## Calculated density of states near the Fermi level and change in volume per atom for point defects in crystals that contain silicon

Here we have 9 point defects in crystals that contain silicon, and for each one the density of states near the Fermi level and change in volume per atom were calculated with PBE, using VASP 6.6.1.

| crystal | crystal structure | defect | DOS within 0.4 eV of the Fermi level (states/eV per atom) | change in volume (%) |
|---|---|---|---|---|
| VCo2WSi2 | Pmc2_1 | 25% Ni | 0.75 | 0.458 |
| Cr3Si | Pm-3n | 25% As | 0.75 | 1.078 |
| LaPt2Si2 | P4/nmm | 12.5% Ge | 0.52 | 0.924 |
| ZrHfTi2Si4 | Pm | 12.5% In | 0.45 | 4.285 |
| Co3NiSi4 | R3 | Au-doped, cell of 32 atoms | 0.38 | 2.749 |
| TiSi2 | Fddd | Ta-doped, −3% biaxial strain in the (010) plane, cell of 36 atoms | 0.33 | 0.156 |
| NiSi | Pnma | 6.25% Fe | 0.30 | -0.165 |
| Co2NiSi6 | Immm | 25% Cu | 0.21 | 2.208 |
| Si4GeC3 | P-43m | 6.25% Ga | 0.18 | 0.777 |

ZrHfTi2Si4 with 12.5% In comes out with the largest change in volume per atom in the table, 4.285 %, while NiSi with 6.25% Fe has the smallest, -0.165 %. If you try to line up the densities of states near the Fermi level against the changes in volume per atom, no clear pattern comes out for these crystals.